**Work function and density of states near the Fermi level of films that contain silicon**

The table below lists the work function and density of states near the Fermi level of 15 films that contain silicon, calculated with LDA in GPAW. Structure relaxation had been done in advance, with PBEsol.

| crystal | crystal structure | film | work function (eV) | DOS within 0.2 eV of the Fermi level (states/eV per atom) |
|---|---|---|---|---|
| NiSi(001) | – | 8 Å, Ni at the surface | 4.6 | 0.45 |
| Nb3W3Si8As4(001) | – | 12 Å, As at the surface | 5.0 | 0.46 |
| TiPdSi2(100) | Pmn2_1 | 5.9 Å | 4.8 | 0.67 |
| TaWSi2Ge2(010) | Amm2 | 4.6 Å | 4.8 | 0.85 |
| TiSi(100) | Cmmm | 5.4 Å | 4.2 | 0.94 |
| Ti5Si2Ge8(010) | – | 11 Å, Si at the surface | 4.8 | 0.54 |
| SiGePbC(11-20) | R3m | 5.7 Å | 4.7 | 0.53 |
| NiSi2(111) | fluorite | 9.4 Å | 4.7 | 0.33 |
| TaSiAs(100) | P4/nmm | 3.5 Å | 5.0 | 0.53 |
| HfTiSi4(110) | F222 | 4.2 Å | 3.9 | 0.44 |
| TaSi2(0001) | P6_422 | 8.7 Å | 4.4 | 0.74 |
| WMoSi4(100) | Cmmm | 9.0 Å | 4.5 | 0.46 |
| CoNi2PtSi2Ge2(001) | – | 9 Å, Pt at the surface | 4.9 | 0.46 |
| TiTaSi2(010) | – | 8 Å, Ta at the surface | 4.2 | 0.72 |
| PtSi(100) | – | 8 Å, Si at the surface | 5.2 | 0.36 |

In this table, the density of states near the Fermi level and the work function showed no clear relation to each other. The highest density of states near the Fermi level in the table was found for TiSi(100), at 0.94 states/eV per atom. The lowest density of states near the Fermi level was that of NiSi2(111), at 0.33 states/eV per atom. We split the table into the 4 crystals that contain tantalum and the rest. Their mean densities of states near the Fermi level were 0.71 states/eV per atom and 0.51 states/eV per atom.